This table gathers calculated values of electron affinity, ionisation energy and band gap for 9 films that contain strontium. The calculations used PBE0@PBE and were run in GPAW 26.7.0. Structural relaxation was done separately, with PBEsol.

```
crystal,crystal structure,film,electron affinity (eV),ionisation energy (eV),band gap (eV)
Sr2MgH6(10-10),P-3m1,4.7 Å,0.821,3.5,2.6
NaSrAs(10-10),P-62m,13.5 Å,1.869,3.6,1.7
SrLi4P2(10-10),R-3m,6.1 Å,2.465,3.8,1.3
BaSrO2(110),P4/mmm,5.4 Å,0.777,4.4,3.6
Sr2SO(11-20),R-3m,7.8 Å,1.355,5.3,4.0
BaSrH2Cl2(100),–,"9 Å, Sr at the surface",0.849,6.7,5.9
SrMgO2(001),Pnma,16.3 Å,2.006,7.2,5.2
SrF2(001),Pnma,7.4 Å,0.675,9.7,9.0
SrCaF4(101),P4/mmm,12.9 Å,0.727,10.0,9.2
```

In this set, the electron affinity spans 0.675 eV (SrF2(001)) to 2.465 eV (SrLi4P2(10-10)). The electron affinity and the band gap broadly move in opposite directions: where the electron affinity is larger, the band gap is mostly smaller. An exception appears for SrMgO2(001) and Sr2MgH6(10-10), where SrMgO2(001) has the larger electron affinity (2.006 eV against 0.821 eV) but a larger band gap (5.2 eV against 2.6 eV).